### A table of electron affinity, band gap and ionisation energy for films with (11-20) faces

For 9 films with (11-20) faces, the electron affinity, band gap and ionisation energy were computed with WC in SIESTA, and the results appear in the table. The structures used here had first been relaxed with PBE.

| crystal | crystal structure | film | electron affinity (eV) | band gap (eV) | ionisation energy (eV) |
|---|---|---|---|---|---|
| AlBSbAs(11-20) | R3m | 7.8 Å | 4.3 | 0.3 | 4.633 |
| Ga2AsP(11-20) | R3m | 8.0 Å | 4.0 | 1.2 | 5.127 |
| Ga2InAs3(11-20) | P3m1 | 4.2 Å | 3.6 | 1.6 | 5.180 |
| SiC(11-20) | wurtzite | 6.2 Å, H-capped | 2.0 | 3.3 | 5.289 |
| AlGa2P3(11-20) | P3m1 | 3.9 Å | 3.6 | 2.0 | 5.618 |
| Ba2ScTaS6(11-20) | R-3 | 14.1 Å | 5.0 | 0.9 | 5.821 |
| Ca2ClF3(11-20) | R3m | 5.9 Å | 0.8 | 5.4 | 6.185 |
| BN(11-20) | wurtzite | 8.9 Å | 2.9 | 3.8 | 6.690 |
| Li2TaNbO6(11-20) | R-3 | 10.4 Å | 3.7 | 3.1 | 6.773 |

Broadly, the crystals with the larger electron affinities were those with the smaller band gaps. A counterexample came from Li2TaNbO6(11-20) and Ga2InAs3(11-20): with 3.7 eV the electron affinity of Li2TaNbO6(11-20) was larger than the 3.6 eV of Ga2InAs3(11-20), but its band gap of 3.1 eV was larger than 1.6 eV. The band gap ranged from 0.3 eV for AlBSbAs(11-20) to 5.4 eV for Ca2ClF3(11-20).